Calculated density and mean nearest-neighbour distance of crystals of space group Pm-3n that contain tin

The following table contains the density and mean nearest-neighbour distance of 6 crystals of space group Pm-3n that contain tin. None of the values are measured. They were obtained from calculations with r2SCAN in VASP.

| crystal | density (g/cm³) | mean nearest-neighbour distance (Å) |
|---|---|---|
| Zr3Sn | 7.28 | 2.901 |
| V3Sn | 7.48 | 2.543 |
| Cr3Sn | 8.51 | 2.445 |
| Nb3Sn | 8.85 | 2.730 |
| Mo3Sn | 10.18 | 2.625 |
| Ta3Sn | 14.77 | 2.728 |

For the crystals listed, the density and the mean nearest-neighbour distance appear to vary independently of each other. The largest mean nearest-neighbour distance in the table belongs to Zr3Sn (2.901 Å), while Cr3Sn has the smallest (2.445 Å).